### The density of states near the Fermi level and mean nearest-neighbour distance of crystals that contain tin

We calculated the density of states near the Fermi level and mean nearest-neighbour distance for 11 crystals that contain tin with PBEsol in GPAW, and the results are listed below. The mean atomic mass is worked out from the formula, not from the calculations.

| crystal | structure | mean atomic mass (u) | DOS within 0.2 eV of the Fermi level (states/eV per atom) | mean nearest-neighbour distance (Å) |
|---|---|---|---|---|
| In2NiSn | Heusler | 101.8 | 0.554 | 2.99 |
| Hf4ZnSn | C2/m | 149.7 | 0.461 | 2.91 |
| Ag3AuSn4 | P2/m | 124.4 | 0.358 | 2.80 |
| Li4SiSnSb4 | Amm2 | 66.2 | 0.275 | 2.71 |
| CoPdSn4 | P4/mmm | 106.7 | 0.426 | 2.69 |
| AlCuSn | Fmmm | 69.7 | 0.377 | 2.68 |
| Zr3GaMo3Sn | R3 | 93.7 | 1.124 | 2.64 |
| Cu3PtSn4 | P2/m | 107.6 | 0.331 | 2.62 |
| Ti2SnPbS6 | P4/mmm | 61.4 | 0.307 | 2.54 |
| Ge2Sn | P-3m1 | 88.0 | 0.057 | 2.51 |
| AgSnF6 | P-1 | 42.6 | 0.608 | 1.99 |

Of all the crystals in the table, Zr3GaMo3Sn has the highest density of states near the Fermi level, 1.124 states/eV per atom, and Ge2Sn has the lowest, 0.057 states/eV per atom. In this table, the mean nearest-neighbour distance and the density of states near the Fermi level are not related in any clear way. Zr3GaMo3Sn and Cu3PtSn4 have nearly the same mean nearest-neighbour distance (2.64 Å and 2.62 Å), but clearly different values of the density of states near the Fermi level: 1.124 states/eV per atom and 0.331 states/eV per atom.